Table of point defects in crystals that contain silicon with their outward shift of the neighbours and density of states near the Fermi level

Below you'll find outward shift of the neighbours and density of states near the Fermi level for 12 point defects in crystals that contain silicon. These are calculated values (PBE, run in VASP).

```
crystal    crystal structure                                                      defect  mean outward shift of neighbours (Å)  DOS within 0.4 eV of the Fermi level (states/eV per atom)
CoNiSi4               P4/mmm                         Si-on-Ni antisite, cell of 24 atoms                                  0.09                                                       0.26
V6Ni16Si7              Fm-3m                  Si vacancy (site 2 of 2), cell of 28 atoms                                 -0.09                                                       0.95
Ta2Si                 I4/mcm                                Ta vacancy, cell of 23 atoms                                 -0.02                                                       0.59
Si2GeC                  P3m1           Si-on-Ge antisite (site 1 of 3), cell of 36 atoms                                 -0.04                                                       0.19
HfTiSi4                 F222  Si vacancy (next to 3 Hf, 9 Si and 2 Ti), cell of 35 atoms                                 -0.02                                                       0.43
Cr3Si                  Pm-3n                                Si vacancy, cell of 31 atoms                                 -0.05                                                       0.71
Pd2Si                  P-62m                  Si vacancy (site 1 of 2), cell of 26 atoms                                  0.06                                                       0.34
TiNiSi2               P4/mmm                         Ni-on-Si antisite, cell of 32 atoms                                 -0.03                                                       0.55
PdPtSi2               Pmn2_1                  Si vacancy (site 2 of 2), cell of 31 atoms                                  0.00                                                       0.25
Si3P4                  I-43d                          P-on-Si antisite, cell of 28 atoms                                 -0.03                                                       0.23
TaSi3C4                 P3m1            C-on-Si antisite (site 1 of 3), cell of 32 atoms                                 -0.22                                                       0.23
LaRuSi                P4/nmm                                La vacancy, cell of 23 atoms                                 -0.02                                                       0.67
```

The largest outward shift of the neighbours here belongs to the Si-on-Ni antisite in CoNiSi4, at 0.09 Å. The smallest outward shift of the neighbours belongs to the C-on-Si antisite in TaSi3C4, at -0.22 Å. There's no clear trend linking the density of states near the Fermi level to the outward shift of the neighbours among these crystals.